For 10 crystals that contain arsenic, the table gives the density of states near the Fermi level and volume per atom. These are calculated values, obtained with PBEsol in VASP.

| crystal | structure | DOS within 0.2 eV of the Fermi level (states/eV per atom) | volume per atom (Å³) |
|---|---|---|---|
| GaBAs2 | P3m1 | 0.1 | 17.9 |
| Pb2BiAsO6 | P4/mmm | 0.2 | 14.3 |
| AlInAs2 | P-6m2 | 0.5 | 24.6 |
| CaCuAs | P6_3/mmc | 0.1 | 19.4 |
| BaSrPt2As2 | P-3m1 | 0.7 | 24.3 |
| Ga4As3N | P3m1 | 0.1 | 19.8 |
| MoAsP | Cm | 0.3 | 15.5 |
| NbAlTlAs2 | P-4m2 | 0.4 | 23.5 |
| MoAs | I4_1md | 0.7 | 15.9 |
| CaFe2AsP | I4mm | 0.5 | 14.8 |

In this table there is no clear relation between the density of states near the Fermi level and the volume per atom.